The mean nearest-neighbour distance, band gap and ionisation energy of films that contain magnesium

Below are calculated values of the mean nearest-neighbour distance, band gap and ionisation energy for 11 films that contain magnesium. The method is PBEsol, and the program is the unnamed code.

```json
[
  {"crystal": "Mg2Zn4Te3S3(010)", "crystal structure": "Cm", "film": "12.4 Å", "mean nearest-neighbour distance (Å)": 2.39, "band gap (eV)": 1.767, "ionisation energy (eV)": 5.5},
  {"crystal": "MgSiN2(11-20)", "crystal structure": "P3m1", "film": "9.3 Å", "mean nearest-neighbour distance (Å)": 1.77, "band gap (eV)": 1.734, "ionisation energy (eV)": 4.7},
  {"crystal": "Mg2Zn2CdTe5(010)", "crystal structure": "Imm2", "film": "8.9 Å", "mean nearest-neighbour distance (Å)": 2.67, "band gap (eV)": 1.912, "ionisation energy (eV)": 5.5},
  {"crystal": "MgF2(110)", "crystal structure": "rutile", "film": "9.8 Å", "mean nearest-neighbour distance (Å)": 1.95, "band gap (eV)": 5.872, "ionisation energy (eV)": 8.8},
  {"crystal": "Mg2C(110)", "crystal structure": "antifluorite", "film": "7.7 Å", "mean nearest-neighbour distance (Å)": 2.27, "band gap (eV)": 0.277, "ionisation energy (eV)": 3.9},
  {"crystal": "MgTa2O6(110)", "crystal structure": "Pmn2_1", "film": "8.9 Å", "mean nearest-neighbour distance (Å)": 1.87, "band gap (eV)": 3.027, "ionisation energy (eV)": 8.3},
  {"crystal": "MgZn4O5(100)", "crystal structure": "I-4", "film": "14.4 Å", "mean nearest-neighbour distance (Å)": 1.94, "band gap (eV)": 1.109, "ionisation energy (eV)": 6.0},
  {"crystal": "Mg2SnS3(010)", "crystal structure": "Immm", "film": "11.0 Å", "mean nearest-neighbour distance (Å)": 2.58, "band gap (eV)": 1.689, "ionisation energy (eV)": 4.5},
  {"crystal": "NaMgAs(100)", "crystal structure": "P4/nmm", "film": "10.9 Å", "mean nearest-neighbour distance (Å)": 2.72, "band gap (eV)": 0.772, "ionisation energy (eV)": 4.2},
  {"crystal": "La2MgMnO6(11-20)", "crystal structure": "R-3", "film": "5.5 Å", "mean nearest-neighbour distance (Å)": 1.95, "band gap (eV)": 0.928, "ionisation energy (eV)": 5.3},
  {"crystal": "MgTe(11-20)", "crystal structure": "NiAs type", "film": "6.3 Å", "mean nearest-neighbour distance (Å)": 2.80, "band gap (eV)": 0.996, "ionisation energy (eV)": 5.4}
]
```

As a tendency, the ionisation energy is higher in crystals whose band gap is larger. This does not hold for every pair. Compare MgSiN2(11-20) with MgZn4O5(100). The band gap is larger for MgSiN2(11-20) (1.734 eV) than for MgZn4O5(100) (1.109 eV). Still, the ionisation energy of MgSiN2(11-20) is lower, at 4.7 eV against 6.0 eV. Of all crystals in the table, MgF2(110) has the highest ionisation energy, at 8.8 eV. The lowest ionisation energy belongs to Mg2C(110), at 3.9 eV.